### A look at elastic constant C13, density of states near the Fermi level and elastic constant C33 in crystals of space group P4/mmm

The following table brings together 8 crystals of space group P4/mmm, with elastic constant C13, density of states near the Fermi level and elastic constant C33 for each, as calculated with r2SCAN in the program VASP.

<table>
<tr><th>crystal</th><th>C13 (GPa)</th><th>DOS within 0.2 eV of the Fermi level (states/eV per atom)</th><th>C33 (GPa)</th></tr>
<tr><td>CoNi</td><td>156.7</td><td>0.7</td><td>346.70</td></tr>
<tr><td>TaAl</td><td>119.0</td><td>0.4</td><td>231.60</td></tr>
<tr><td>LaPd2Sn</td><td>73.5</td><td>0.5</td><td>103.16</td></tr>
<tr><td>NbRh</td><td>179.1</td><td>0.8</td><td>398.13</td></tr>
<tr><td>AuSn</td><td>82.7</td><td>0.4</td><td>89.43</td></tr>
<tr><td>MnPt</td><td>156.4</td><td>0.2</td><td>239.37</td></tr>
<tr><td>TaNbSi2</td><td>50.8</td><td>0.6</td><td>383.79</td></tr>
<tr><td>Hf3Pd5</td><td>125.5</td><td>0.5</td><td>275.15</td></tr>
</table>

The density of states near the Fermi level spans a range from 0.2 states/eV per atom for MnPt up to 0.8 states/eV per atom for NbRh. Broadly speaking, a higher elastic constant C33 goes hand in hand with a higher density of states near the Fermi level in this table. MnPt and LaPd2Sn go against the tendency: MnPt has the higher elastic constant C33 of the two (239.37 GPa against 103.16 GPa), while its density of states near the Fermi level is lower (0.2 states/eV per atom against 0.5 states/eV per atom).